**Crystals that contain sodium, density, band gap and formation energy**

Here are calculated density, band gap and formation energy for 10 crystals that contain sodium. The calculations were done with r2SCAN in VASP.

| crystal | structure | density (g/cm³) | band gap (eV) | formation energy (eV/atom) |
|---|---|---|---|---|
| NaLi3Ta4O12 | R32 | 7.3 | 3.62 | -2.946 |
| Na2O | antifluorite | 2.5 | 2.68 | -1.406 |
| Na2V3TeS6 | P-62m | 3.8 | 0.00 | -1.105 |
| NaLiTa2S6 | Amm2 | 3.2 | 1.67 | -1.075 |
| Na4SeS5 | Cm | 2.5 | 1.33 | -0.815 |
| KNaAg4S3 | Cm | 5.0 | 0.23 | -0.559 |
| Na6CdSn2 | C2/m | 3.1 | 0.00 | -0.239 |
| NaIn2 | I4/mmm | 5.4 | 0.00 | -0.188 |
| BaNa6Sb | R-3m | 2.2 | 0.00 | -0.182 |
| Na3Zr3In2C2 | P-4m2 | 5.0 | 0.00 | -0.012 |

Crystals with a larger band gap mostly have a lower formation energy, though not in every case. One exception is KNaAg4S3: its band gap is larger than that of Na2V3TeS6 (0.23 eV against 0.00 eV), yet its formation energy is higher (-0.559 eV/atom against -1.105 eV/atom).